We calculate the electronic permittivity and density of 15 crystals that contain tin with r2SCAN, using the unnamed code, and collect the results in the table below.

| crystal | structure | electronic relative permittivity | density (g/cm³) |
|---|---|---|---|
| Li2SnF6 | P321 | 2.103 | 4.03 |
| SnO2 | P3_221 | 3.475 | 4.99 |
| SnO2 | rutile | 4.118 | 6.90 |
| HfSnO4 | I4_1/a | 4.618 | 8.83 |
| HfSn3O8 | I-42m | 4.671 | 8.07 |
| Si3GeSn2N8 | Cc | 4.683 | 4.74 |
| SnO2 | P4_2/nmc | 4.751 | 7.32 |
| Si6GeSn5N16 | P1 | 4.789 | 4.83 |
| ZrSnO4 | I4_1/a | 4.792 | 6.62 |
| Ba2TiSnO6 | Fm-3m | 4.869 | 6.66 |
| Si3Sn3N8 | Cc | 4.920 | 4.91 |
| TiSnO4 | I4_1md | 5.366 | 5.66 |
| Ti2SnPbO6 | I4mm | 5.951 | 6.44 |
| Ti3SnO8 | Immm | 6.091 | 4.98 |
| TiSnO3 | P4mm | 6.124 | 5.37 |

Of all crystals in the table, HfSnO4 has the highest density (8.83 g/cm³) and Li2SnF6 the lowest (4.03 g/cm³). We find no clear link between electronic permittivity and density in these data. Averaging the density gives 6.53 g/cm³ over the 11 crystals that contain oxygen and 4.63 g/cm³ over the others.